# Calculated band gaps for crystals that contain selenium

The band gaps shown for these 13 crystals that contain selenium come from WC calculations run in GPAW 26.7.0. Relaxation of the crystal structures was done first, with r2SCAN. No calculation is needed for the mean atomic mass, which the formula fixes.

```
crystal              band gap (eV)  mean atomic mass (u)
Cs2Se (Pnma)                   1.8                 114.9
ZnCd6Te6Se (Cm)                0.5                 113.2
Cs2Se3 (Cmc2_1)                0.7                 100.5
MgCu2SiSe4 (Pmn2_1)            0.8                  61.9
Cd3TeSe2 (P3m1)                0.0                 103.8
CaCu2GeSe4 (I-42m)             0.5                  69.5
Mg2SeS (Ima2)                  2.6                  39.9
CsAu3Se2 (P-3m1)               1.9                 147.0
WMoSe6 (P4mm)                  0.0                  94.2
Sn3Te2Se (P-3m1)               0.0                 115.1
CdHgTeSe (P222_1)              0.0                 129.9
InTlSe2 (I4/mcm)               0.5                 119.3
Bi4Se4I3Cl (Pm)                1.4                 130.7
```

Sorting the table by mean atomic mass leaves the band gap without a clear pattern. The 4 crystals that contain tellurium have a mean band gap of 0.1 eV. The others average 1.1 eV. A near match in mean atomic mass (114.9 u for Cs2Se, 115.1 u for Sn3Te2Se) comes with a clear gap in band gap (1.8 eV against 0.0 eV).